### Table of net spin moments per atom for crystals of space group Pm

For 12 crystals of space group Pm, the net spin moments per atom below were calculated with PBE using CP2K. The crystal structures were relaxed beforehand with PBEsol. Unlike the other columns, the mean atomic mass comes from the formula alone.

```
crystal	mean atomic mass (u)	net moment per atom (μB)
CoPd4PtSi3	85	0.00
HfTiNb4Mn2P4	69	0.34
Fe3Ni5	58	1.37
MnAl5Co2NiPt	56	0.09
Co4Si3Ge	49	0.16
TiNbVWO8	42	0.19
TiV2WO8	38	0.26
HfTiV2O8	38	0.17
MnCoB2P2	33	0.20
MnNiB2P2	33	0.34
Ti3CrCN3	31	0.11
Na6Mn2AsPC2O14	23	0.38
```

Of these crystals, Fe3Ni5 has the largest net spin moment per atom, at 1.37 μB, and CoPd4PtSi3 the smallest net spin moment per atom, at 0.00 μB. Knowing the mean atomic mass says little here about the net spin moment per atom. The net spin moment per atom averages 0.60 μB among the 3 crystals that contain nickel and 0.20 μB among the others.